Below are density and Debye temperature of 8 crystals of the NiAs type. All values come from SevenNet-0 calculations run in SevenNet.

| crystal | density (g/cm³) | elastic Debye temperature (K) |
|---|---|---|
| FePd | 9.6 | 307 |
| RhTe | 9.3 | 195 |
| CoCu | 8.9 | 354 |
| PdTe | 8.7 | 105 |
| NiTe | 8.4 | 152 |
| NbN | 8.1 | 623 |
| GaAs | 6.1 | 118 |
| ScTe | 5.6 | 234 |

This table shows no consistent relation between the density and the Debye temperature. The density spans 5.6 g/cm³ (ScTe) to 9.6 g/cm³ (FePd).